Computed band gap, electron affinity and ionisation energy for single layers

For this table we took 10 single layers and ran PBE0@PBE calculations in GPAW 26.7.0 to get their band gap, electron affinity and ionisation energy. We did not relax the structures in these runs. That had been done beforehand with PBE.

| crystal | band gap (eV) | electron affinity (eV) | ionisation energy (eV) |
|---|---|---|---|
| Ge4TeSe3 | 2.06 | 2.8 | 4.86 |
| WMoTe4 | 2.21 | 3.1 | 5.28 |
| WMoSe4 | 2.68 | 3.1 | 5.76 |
| AuI | 3.72 | 2.3 | 5.98 |
| GaTe | 2.69 | 3.3 | 6.02 |
| Bi2Sb4Te3Se6 | 1.70 | 4.4 | 6.11 |
| Bi4Te3S3 | 1.55 | 4.6 | 6.20 |
| ZrPtSe4 | 2.15 | 4.1 | 6.27 |
| Bi4Te3Se3 | 1.94 | 4.4 | 6.30 |
| AlN | 4.78 | 1.8 | 6.61 |

AlN stood out with the largest band gap of the set, 4.78 eV, and Bi4Te3S3 with the smallest band gap, 1.55 eV. As a tendency rather than a strict rule, the crystals with the larger band gaps had the smaller electron affinities. Take GaTe and Ge4TeSe3. GaTe had a larger band gap (2.69 eV vs. 2.06 eV) but a larger electron affinity (3.3 eV vs. 2.8 eV), which went against the trend. We grouped together the 6 crystals that contain tellurium. Their band gap averaged 2.02 eV, while the other crystals averaged 3.33 eV.